We consider 7 crystals that contain germanium. Their band gaps were calculated with CP2K 2026.2 at the PBEsol level and are listed below. All structures were first relaxed with HSE06, and the calculations were then performed on them. The column with the mean atomic mass requires no calculation, since it is determined by the formula alone. As is usual for PBEsol, the calculated band gaps are expected to be smaller than measured values.

\begin{tabular}{lrrr}
\hline
crystal & structure & mean atomic mass (u) & band gap (eV) \\
\hline
ZnGeO3 & R3c & 37.20 & 1.68 \\
Ca2Ge3O8 & C2/m & 32.77 & 3.11 \\
MgGeO3 & R-3 & 28.99 & 4.06 \\
Zn4Si3GeO12 & R3 & 30.52 & 3.06 \\
CdGeN2 & Pna2\_1 & 53.26 & 1.05 \\
SrGeF6 & Fm-3m & 34.28 & 6.32 \\
Zn4SiGe3O12 & R3 & 34.97 & 2.07 \\
\hline
\end{tabular}

SrGeF6 shows the largest band gap in the table (6.32 eV), while the smallest belongs to CdGeN2 (1.05 eV). A tendency can be seen in the table: a larger band gap mostly comes with a lower mean atomic mass. SrGeF6 and Zn4Si3GeO12 form an exception: with band gap values of 6.32 eV and 3.06 eV, the mean atomic mass of SrGeF6 (34.28 u) is higher than that of Zn4Si3GeO12 (30.52 u).